The table below lists the formation energy and volume per atom of 16 crystals that contain gallium. All values were calculated with PET-OMat-S in UPET 0.3.1.

<table>
<tr><th>crystal</th><th>formation energy (eV/atom)</th><th>volume per atom (Å³)</th></tr>
<tr><td>Mn3Ga (I4/mmm)</td><td>-0.0841</td><td>12.4</td></tr>
<tr><td>Sc2GaN3 (Cmc2_1)</td><td>-1.3070</td><td>13.0</td></tr>
<tr><td>CaGa2H2 (P-3m1)</td><td>-0.3527</td><td>14.4</td></tr>
<tr><td>Ga3In4AsN6 (R3m)</td><td>-0.0409</td><td>15.9</td></tr>
<tr><td>V4GaS8 (F-43m)</td><td>-0.9220</td><td>17.7</td></tr>
<tr><td>Al3GaB2AsP5 (Cm)</td><td>-0.3129</td><td>17.9</td></tr>
<tr><td>Ga7P5N2 (R3m)</td><td>-0.2677</td><td>18.2</td></tr>
<tr><td>Ga4In2As3N3 (Cm)</td><td>-0.0991</td><td>18.6</td></tr>
<tr><td>LaSmCrGa6 (F-43m)</td><td>-0.4893</td><td>19.8</td></tr>
<tr><td>Zr3Ga2 (P4/mbm)</td><td>-0.5473</td><td>20.1</td></tr>
<tr><td>Ga6As3P2N (P31m)</td><td>-0.2926</td><td>20.4</td></tr>
<tr><td>Ga2FeS4 (P-42m)</td><td>-0.5493</td><td>21.2</td></tr>
<tr><td>AlGaAg2S4 (I-4)</td><td>-0.6440</td><td>21.9</td></tr>
<tr><td>Ga2AsP (Pmn2_1)</td><td>-0.3631</td><td>22.3</td></tr>
<tr><td>Ga3SbAsP (P3m1)</td><td>-0.2441</td><td>24.8</td></tr>
<tr><td>Ga2SbAs2P (Imm2)</td><td>-0.0308</td><td>26.3</td></tr>
</table>

The volume per atom ranged from 12.4 Å³ for Mn3Ga to 26.3 Å³ for Ga2SbAs2P. Ordering the crystals by formation energy did not bring their volume per atom into any evident pattern. Averaged over the 6 crystals that contain phosphorus, the volume per atom was 21.6 Å³, compared with 17.5 Å³ for the remaining crystals.